## Crystals of space group C2/c and their band gaps

Calculations with VASP 6.6.1 at the SCAN level furnish the band gaps of the 7 crystals of space group C2/c collected in the following table. All structures had been relaxed beforehand at the r2SCAN level. Unlike the other columns, the mean atomic mass is fixed by the formula alone and was not calculated.

```
crystal	band gap (eV)	mean atomic mass (u)
TaNb3N4	0.000	64.5
Ta3NbN4	0.000	86.5
HfSnS4	1.181	70.9
Ta2O5	3.547	63.1
CsGaS2	3.700	66.7
LuScTi2O7	4.074	38.9
NaLiNb2O6	4.146	31.2
```

If one separates the 3 crystals that contain oxygen from the others, the mean band gap is 3.922 eV in the first group and 1.220 eV in the second. In most cases, the crystal with the higher mean atomic mass of a given pair is the one with the smaller band gap. Compare HfSnS4 with TaNb3N4. With 70.9 u against 64.5 u, HfSnS4 has a higher mean atomic mass, yet its band gap of 1.181 eV is larger than the 0.000 eV of TaNb3N4.